# Density and mean nearest-neighbour distance of crystals of three elements

The table holds calculated density and mean nearest-neighbour distance. It covers 8 crystals of three elements. The calculations used SevenNet-0 in SevenNet. The mass column needs no calculation. The formula fixes it.

| crystal | structure | mean atomic mass (u) | density (g/cm³) | mean nearest-neighbour distance (Å) |
|---|---|---|---|---|
| ScAl2N3 | Cm | 23.5 | 3.3 | 1.9313 |
| Co3IrSi8 | Cmmm | 49.5 | 6.0 | 2.3231 |
| NiSiGe | P4/mmm | 53.1 | 6.1 | 2.4086 |
| PdIrGe | P4/nmm | 123.8 | 13.1 | 2.4315 |
| Zn3HgSe4 | P3m1 | 89.1 | 5.8 | 2.5106 |
| TiAlRu2 | P4/mmm | 69.2 | 8.1 | 2.6310 |
| In4Ni3Sn | P4mm | 94.3 | 8.4 | 2.7814 |
| YTlSe2 | R-3m | 112.8 | 6.3 | 3.0084 |

In most cases a higher mean atomic mass goes with a higher density. This is a tendency, not a law. Not every pair fits. For Zn3HgSe4 the mean atomic mass is 89.1 u and the density is 5.8 g/cm³. For NiSiGe they are 53.1 u and 6.1 g/cm³. The density of Zn3HgSe4 is lower, although its mean atomic mass is higher.

Zn3HgSe4 has heavier atoms than NiSiGe. Still, Zn3HgSe4 is the less dense crystal. Its atoms take up more room: 25.35 Å³ against 14.52 Å³. That explains the result fully. The density is highest for PdIrGe, 13.1 g/cm³, and lowest for ScAl2N3, 3.3 g/cm³.